With VASP, the outward shift of the neighbours and maximum gap near the Fermi level were computed at the r2SCAN level for 14 point defects in crystals that contain cadmium, which are collected in the following table.

```
crystal      crystal structure                                               defect  mean outward shift of neighbours (Å)  max. gap near the Fermi level (eV)
CdHg3Te4                   R3m           Te vacancy (site 3 of 4), cell of 31 atoms                                 −0.54                                0.54
Cd3TeSeS                  P3m1           Te vacancy (site 2 of 2), cell of 35 atoms                                 −0.38                                0.57
MgCd2S3                   P3m1           S vacancy (next to 4 Cd), cell of 23 atoms                                 −0.36                                1.63
Cd5Se2S3                   R3m           Se vacancy (site 2 of 2), cell of 29 atoms                                 −0.35                                1.42
CdTe               zinc blende                         Cd vacancy, cell of 31 atoms                                 −0.24                                1.24
ZnCdO2                    P3m1  O vacancy (next to 1 Cd and 3 Zn), cell of 31 atoms                                 −0.09                                0.89
Cd4TeSeS2                 Amm2                  Cd-on-Te antisite, cell of 32 atoms                                 −0.07                                0.43
MgAl4CdO8                F-43m  O vacancy (next to 3 Al and 1 Mg), cell of 27 atoms                                 −0.02                                2.36
Be3CdSeS3                 P3m1            S vacancy (site 3 of 3), cell of 31 atoms                                  0.02                                0.99
Cd4Hg2Se3S3               P3m1    Hg-on-Cd antisite (site 2 of 4), cell of 36 atoms                                  0.02                                0.35
MgCdTe2                  P-4m2                  Cd-on-Mg antisite, cell of 32 atoms                                  0.04                                1.91
ZnCd2HgTe4                P3m1                  Cd-on-Zn antisite, cell of 32 atoms                                  0.13                                0.65
Cd2TeSe                    R3m                  Te-on-Se antisite, cell of 28 atoms                                  0.14                                0.76
Mg2ZnCdO4                   Pm           Mg vacancy (site 2 of 2), cell of 31 atoms                                  0.19                                1.66
```

When the crystals are ordered by outward shift of the neighbours, the values of the maximum gap near the Fermi level show no clear trend. Of the crystals listed, 4 contain magnesium. Their mean maximum gap near the Fermi level is 1.89 eV, against 0.78 eV for the remaining entries. The largest maximum gap near the Fermi level in the table is found for the O vacancy in MgAl4CdO8 (2.36 eV), the smallest for the Hg-on-Cd antisite in Cd4Hg2Se3S3 (0.35 eV).